The following band gap and surface energy of 13 films with (010) faces were calculated with GPAW at the PBEsol level.

| crystal | crystal structure | film | band gap (eV) | surface energy (J/m²) |
|---|---|---|---|---|
| BaS2(010) | C2/c | 4.7 Å | 1.89 | 0.452 |
| Ag2GeS3(010) | Cmc2_1 | 3.5 Å | 1.40 | 0.273 |
| Al2AsP(010) | Pmc2_1 | 6.8 Å | 1.35 | 0.730 |
| Ge5Te3S2(010) | Cm | 4.0 Å | 1.35 | 0.243 |
| ScInN2(010) | Pmmn | 4.6 Å | 1.30 | 1.040 |
| InSn(010) | C2/m | 8.2 Å | 0.00 | 0.503 |
| WMo(010) | Cmme | 4.4 Å | 0.00 | 3.358 |
| SnPb5Se6(010) | C2/m | 6.4 Å | 0.00 | 0.551 |
| NiCu3(010) | C2/m | 6.3 Å | 0.00 | 2.093 |
| Al3CoNi2(010) | P2_1/m | 6.0 Å | 0.00 | 1.933 |
| ZrPtGe2(010) | Pmn2_1 | 12.4 Å | 0.00 | 1.325 |
| MgAl2Cu(010) | Cmcm | 4.6 Å | 0.00 | 1.161 |
| SiGe3SnPb2C(010) | Amm2 | 12.4 Å | 0.00 | 0.824 |

Where the band gap is larger, the surface energy is mostly lower. ScInN2(010) and InSn(010) go against this tendency: ScInN2(010) has the larger band gap (1.30 eV against 0.00 eV), yet its surface energy is higher (1.040 J/m² against 0.503 J/m²). For the 3 crystals that contain sulfur, the mean surface energy comes to 0.323 J/m², while the other crystals give 1.352 J/m².